**Formation energy and maximum atomic spin moment for crystals that contain scandium**

For 8 crystals that contain scandium, the formation energy and maximum atomic spin moment were calculated in GPAW 26.7.0 at the r2SCAN level and are listed in the table. The column for mean atomic mass is taken from the formula of each crystal rather than calculated.

```json
[
  {"crystal": "ScNi5", "structure": "P6/mmm", "mean atomic mass (u)": 56.4, "formation energy (eV/atom)": -0.268, "max. spin moment of an atom (μB)": 0.535},
  {"crystal": "ScFeCo", "structure": "Imma", "mean atomic mass (u)": 53.2, "formation energy (eV/atom)": -0.305, "max. spin moment of an atom (μB)": 2.636},
  {"crystal": "ScMn3S4", "structure": "Pm-3m", "mean atomic mass (u)": 42.3, "formation energy (eV/atom)": -1.313, "max. spin moment of an atom (μB)": 4.290},
  {"crystal": "Sc3MnS4", "structure": "Pm-3m", "mean atomic mass (u)": 39.8, "formation energy (eV/atom)": -1.871, "max. spin moment of an atom (μB)": 4.129},
  {"crystal": "Sc5MnAl2C2", "structure": "I4/mmm", "mean atomic mass (u)": 35.8, "formation energy (eV/atom)": -0.623, "max. spin moment of an atom (μB)": 3.600},
  {"crystal": "ScNb2VO8", "structure": "C222", "mean atomic mass (u)": 34.1, "formation energy (eV/atom)": -3.036, "max. spin moment of an atom (μB)": 1.677},
  {"crystal": "YSc2TiO6", "structure": "R32", "mean atomic mass (u)": 32.3, "formation energy (eV/atom)": -3.460, "max. spin moment of an atom (μB)": 0.759},
  {"crystal": "Sc2TiFeO6", "structure": "Amm2", "mean atomic mass (u)": 29.0, "formation energy (eV/atom)": -3.028, "max. spin moment of an atom (μB)": 3.451}
]
```

The maximum atomic spin moment and the formation energy show no clear relation in this table. The 3 crystals that contain manganese have a mean maximum atomic spin moment of 4.006 μB, the others one of 1.812 μB. Across the table the maximum atomic spin moment ranges from 0.535 μB for ScNi5 to 4.290 μB for ScMn3S4.